**Survey of minimum optical phonon frequency and elastic constant C11 in crystals of space group F-43m**

For 6 crystals of space group F-43m, the minimum optical phonon frequency and elastic constant C11 were calculated with PET-OMat-S in UPET 0.3.1. The results follow.

```
crystal   min. optical phonon at Γ (cm⁻¹)  C11 (GPa)
TiCoNiRu                              162        177
LiTiFePt                              149        136
MnNiRhGe                              122        126
ZrHfAlNi                              101        103
CdAu2Sn                                48         62
GdMgIr4                                28        221
```

The elastic constant C11 and the minimum optical phonon frequency show no evident connection here. No crystal in the table exceeds the minimum optical phonon frequency of TiCoNiRu, which is 162 cm⁻¹. None falls below that of GdMgIr4, which is 28 cm⁻¹.